### Crystals that contain oxygen: calculated band gaps

We computed the band gaps of 8 crystals that contain oxygen with PBEsol in Elk 10.4.9. The values are listed below. We did not relax the structures again. They had already been relaxed with HSE06. The mean atomic mass in the table is not a result of the calculations. It follows directly from the chemical formula.

| crystal | structure | band gap (eV) | mean atomic mass (u) |
|---|---|---|---|
| PbGeO3 | cubic perovskite | 0.0 | 65.57 |
| Ba2GeO4 | I4/mmm | 2.5 | 58.76 |
| Ba2MgO3 | P-3m1 | 2.1 | 57.83 |
| CsNbO3 | P4mm | 1.6 | 54.76 |
| SnO2 | rutile | 1.1 | 50.24 |
| CuScO2 | R-3m | 2.2 | 35.12 |
| CaGeO3 | cubic perovskite | 0.9 | 32.14 |
| TiO2 | I4_1/amd | 2.1 | 26.62 |

No clear trend links the band gap to the mean atomic mass in this table. Of all entries, Ba2GeO4 shows the largest band gap, at 2.5 eV, while PbGeO3 shows the smallest band gap, at 0.0 eV.